Refractive index at 193 nm, onset of strong absorption and extinction coefficient at 589 nm for a set of crystals that contain selenium

Using VASP 6.6.1 with PBEsol (shifted to the HSE06 gap), refractive index at 193 nm, onset of strong absorption and extinction coefficient at 589 nm were computed for 6 crystals that contain selenium, and these values make up the table below. Only the mean atomic mass was obtained without calculation, simply from the formula.

```
crystal              refractive index at 193 nm  onset of absorption above 10 per μm (eV)  mean atomic mass (u)  extinction coefficient at 589 nm
ZrZnAg2Se4 (I-42m)                        1.797                                     2.886                  86.0                              0.01
Y2Se3 (P-3m1)                             2.058                                     2.754                  82.9                              0.00
Zr2Zn2CuAg3Se8 (C2)                       1.941                                     2.737                  83.3                              0.05
ZrZnCuAgSe4 (I-4)                         2.020                                     2.692                  80.5                              0.03
ZrZnCu2Se4 (I-42m)                        2.178                                     2.630                  74.9                              0.06
Zr2Zn2Cu3AgSe8 (C2)                       2.074                                     2.616                  77.7                              0.07
```

The extinction coefficient at 589 nm ranges from 0.00 for Y2Se3 up to 0.07 for Zr2Zn2Cu3AgSe8. As a rule, though not without exceptions, a higher onset of strong absorption goes with a lower extinction coefficient at 589 nm in this table. Against the tendency, ZrZnAg2Se4 combines a higher onset of strong absorption than Y2Se3 (2.886 eV against 2.754 eV) with an extinction coefficient at 589 nm that is higher (0.01 against 0.00).